# Computed lattice parameter a and lattice parameter b for crystals of space group Cmmm that contain hydrogen

Here we collect the lattice parameter a and lattice parameter b of 6 crystals of space group Cmmm that contain hydrogen. Every value was calculated with r2SCAN, using the unnamed plane-wave code.

| crystal | a (Å) | b (Å) |
|---|---|---|
| Ca2NiH4 | 6.918 | 7.086 |
| CuBiH4 | 6.340 | 7.139 |
| Mg2NiH4 | 6.157 | 6.398 |
| Cd2NiH4 | 5.972 | 6.967 |
| FeNiH4 | 5.642 | 5.615 |
| Zn2NiH4 | 5.421 | 6.458 |

As a rule of thumb, the lattice parameter b tends to be larger where the lattice parameter a is larger. There are exceptions. Not every crystal fits, though. Ca2NiH4 has a larger lattice parameter a than CuBiH4 (6.918 Å against 6.340 Å), yet a smaller lattice parameter b (7.086 Å against 7.139 Å). The lattice parameter a ranges from 5.421 Å for Zn2NiH4 up to 6.918 Å for Ca2NiH4.